### Bulk modulus, band gap and density of crystals of three elements

This table gives 7 crystals of three elements with their bulk modulus, band gap and density, calculated in SIESTA 5.4.2 with PBEsol. Mean atomic mass is taken from the formula alone.

| crystal | structure | bulk modulus (GPa) | band gap (eV) | mean atomic mass (u) | density (g/cm³) |
|---|---|---|---|---|---|
| Zn4TeSe3 | P-43m | 57 | 1.13 | 78.3 | 5.3 |
| ScCd3C | Pm-3m | 90 | 0.00 | 78.8 | 6.9 |
| TiTaW2 | Pmmm | 243 | 0.00 | 149.1 | 15.4 |
| BaTaO3 | cubic perovskite | 195 | 0.00 | 73.3 | 9.0 |
| TiVGe2 | Pmmm | 139 | 0.00 | 61.0 | 6.8 |
| KMg2Ga | F-43m | 24 | 0.00 | 39.4 | 2.5 |
| NaAgF3 | cubic perovskite | 67 | 0.00 | 37.6 | 3.9 |

Crystals with a higher bulk modulus mostly have a higher density, with some exceptions. TiVGe2 and ScCd3C go against this: TiVGe2 has the higher bulk modulus (139 GPa against 90 GPa) but the lower density (6.8 g/cm³ against 6.9 g/cm³). Bulk modulus spans from 24 GPa for KMg2Ga to 243 GPa for TiTaW2.